The following table gives volume per atom and density of states near the Fermi level for 10 crystals that contain aluminium. These are calculated values, obtained with VASP at the PBEsol level.

\begin{tabular}{lrrr}
\hline
crystal & structure & volume per atom (Å³) & DOS within 0.2 eV of the Fermi level (states/eV per atom) \\
\hline
AlAgPtRu & F-43m & 14.58 & 0.92 \\
TiAl & C2/m & 15.85 & 0.65 \\
Al6CoNiRu & P3m1 & 15.34 & 0.52 \\
AlBiSbAs & R3m & 24.80 & 0.52 \\
AlW7 & P2/m & 15.57 & 0.49 \\
Al2Ni3Cu3 & Pmm2 & 11.41 & 0.48 \\
Al2Ni & P2\_1/m & 13.33 & 0.45 \\
Al3GaNi4 & P4/mmm & 11.77 & 0.42 \\
Al3Cu2Pt & Fmm2 & 14.00 & 0.35 \\
AlCu7 & P-6m2 & 11.68 & 0.26 \\
\hline
\end{tabular}

A larger volume per atom tends to go with a higher density of states near the Fermi level, although not in every case. Al3Cu2Pt and Al2Ni3Cu3 are an exception: the volume per atom of Al3Cu2Pt is larger (14.00 Å³ against 11.41 Å³), but its density of states near the Fermi level of 0.35 states/eV per atom is lower than that of Al2Ni3Cu3 (0.48 states/eV per atom). For volume per atom, the extremes are AlBiSbAs at 24.80 Å³ and Al2Ni3Cu3 at 11.41 Å³, the former being the largest and the latter the smallest in the table. Splitting the table, the 3 crystals that contain copper give a mean volume per atom of 12.36 Å³ and the others 15.89 Å³.